## Calculated formation energies for crystals of space group Pmm2

We calculated the formation energies of 11 crystals of space group Pmm2 with LDA, using VASP. The results are shown in the table below. We should keep in mind that the mean atomic mass is not a calculated result. It is simply read off from the formula.

```
crystal,formation energy (eV/atom),mean atomic mass (u)
Zr3NbO8,-3.5950,41.21
SrTiSnPbO6,-2.6494,55.74
ZrHf2NbO8,-3.6538,55.76
TaGaCd2P4,-0.0560,74.92
Cd4Se3S,-0.5675,89.83
Si3Sn4Pb,0.2010,95.79
TaGaCd2As4,0.0387,96.90
Cd2Hg2SeS3,-0.4305,100.14
Ti2TaCu6Pt3,-0.1753,103.60
La2ScNb,0.3615,103.92
PtRu3,0.0462,124.57
```

The formation energy spans a range from −3.6538 eV/atom for ZrHf2NbO8 up to 0.3615 eV/atom for La2ScNb. These are the lowest and highest values in the table. There is a tendency in the table: where the formation energy is higher, the mean atomic mass is usually higher as well. It is a tendency, not a strict law, so some crystals may not follow it. We can see an exception when we compare Si3Sn4Pb with Ti2TaCu6Pt3. Si3Sn4Pb has the higher formation energy (0.2010 eV/atom against −0.1753 eV/atom), and yet its mean atomic mass of 95.79 u is lower than the 103.60 u of Ti2TaCu6Pt3. Taking the mean formation energy over the 3 crystals that contain oxygen gives −3.2994 eV/atom. For the remaining crystals, the mean is −0.0727 eV/atom.